## Crystals of space group Pmmm: calculated lattice parameter b, lattice parameter a and net spin moment per atom

The table below collects the calculated lattice parameter b, lattice parameter a and net spin moment per atom of 9 crystals of space group Pmmm, obtained with vdW-DF-cx in VASP 6.6.1.

<table>
<tr><th>crystal</th><th>b (Å)</th><th>a (Å)</th><th>net moment per atom (μB)</th></tr>
<tr><td>NiPtRhRu</td><td>3.7436</td><td>3.7318</td><td>0.1</td></tr>
<tr><td>FeCoNiPt</td><td>3.6164</td><td>3.5922</td><td>1.4</td></tr>
<tr><td>FeCoNiPd</td><td>3.5884</td><td>3.5680</td><td>1.4</td></tr>
<tr><td>MnNiPtRu</td><td>3.7437</td><td>3.5620</td><td>0.7</td></tr>
<tr><td>CoNiPtRu</td><td>3.7009</td><td>3.5479</td><td>0.6</td></tr>
<tr><td>MnFeCoNi</td><td>3.4582</td><td>3.4635</td><td>1.0</td></tr>
<tr><td>MnFe2Ni</td><td>3.9268</td><td>2.8722</td><td>2.0</td></tr>
<tr><td>Mn2Fe4CoNi</td><td>3.9578</td><td>2.8146</td><td>2.0</td></tr>
<tr><td>MnFe2Co</td><td>3.9658</td><td>2.7727</td><td>2.0</td></tr>
</table>

With 3.7318 Å, NiPtRhRu has the largest lattice parameter a in the table, and MnFe2Co has the smallest, at 2.7727 Å. Broadly, the lattice parameter a and the net spin moment per atom move in opposite directions, with some exceptions. One exception is FeCoNiPt: its lattice parameter a is larger than that of CoNiPtRu (3.5922 Å against 3.5479 Å), yet its net spin moment per atom, 1.4 μB, is larger than that of CoNiPtRu, 0.6 μB. The 5 crystals that contain manganese have a mean lattice parameter a of 3.0970 Å, the others one of 3.6100 Å.